## Values of distance to the site's neighbours and change in volume per atom in point defects in crystals that contain strontium

The table below lists the distance to the site's neighbours and change in volume per atom of 8 point defects in crystals that contain strontium, all calculated with PET-OMat-S+D3(BJ) in UPET.

| crystal | crystal structure | defect | mean distance to neighbours (Å) | change in volume (%) |
|---|---|---|---|---|
| SrCu2O2 | I4_1/amd | 25% Cd | 2.305 | 15.31 |
| BaSr3F8 | Pm-3m | Cs-doped, cell of 24 atoms | 2.871 | 6.33 |
| Sr2Ti3O8 | C2/m | Sc-doped, cell of 26 atoms | 2.119 | 2.36 |
| SrSe | rock salt | As-doped, cell of 32 atoms | 3.071 | 0.76 |
| SrH2 | Pnma | K-doped, cell of 24 atoms | 2.733 | 0.69 |
| BaSrTi2O6 | P4mm | 4.17% N | 1.864 | 0.24 |
| Sr2CrClO4 | Pbcm | Br-doped, cell of 32 atoms | 3.507 | 0.13 |
| SrZrO3 | Imma | Hf-doped, cell of 30 atoms | 2.083 | -0.33 |

The distance to the site's neighbours ranges from 1.864 Å for BaSrTi2O6 with 4.17% N up to 3.507 Å for Br-doped Sr2CrClO4. If you sort the crystals by change in volume per atom, the distance to the site's neighbours jumps around without any clear trend. The 5 crystals that contain oxygen have a mean distance to the site's neighbours of 2.376 Å, the others one of 2.892 Å.